**Band gap, refractive index at 193 nm, reflectance at 589 nm and extinction coefficient at 589 nm of crystals of four elements, calculated values**

Calculations with SCAN in VASP supply the band gap, refractive index at 193 nm, reflectance at 589 nm and extinction coefficient at 589 nm of the 7 crystals of four elements shown below. Before these calculations, the structures were relaxed with a different method, r2SCAN.

```
crystal     structure  band gap (eV)  refractive index at 193 nm  reflectance at 589 nm (%)  extinction coefficient at 589 nm
Sr2SiGeO6      P4/mmm          1.764                        2.12                      11.64                              0.00
Sr2SiGeO6        Pmma          1.579                        2.18                      11.90                              0.00
GaCd2AgO4        Ama2          0.000                        1.87                      12.13                              0.39
GaCd2AgO4       I-42m          0.000                        1.91                      13.56                              0.44
Cu2HgGeS4       I-42m          0.228                        2.12                      28.59                              0.91
CdHgSn2Se2       Pmma          0.000                        0.76                      53.68                              3.09
CdHgSn2Se2       Pccm          0.000                        0.77                      54.14                              3.16
```

Taken as a whole, the table shows a higher extinction coefficient at 589 nm for crystals whose reflectance at 589 nm is higher. The values of reflectance at 589 nm lie between 11.64 %, found for Sr2SiGeO6 (P4/mmm), and 54.14 %, found for CdHgSn2Se2 (Pccm).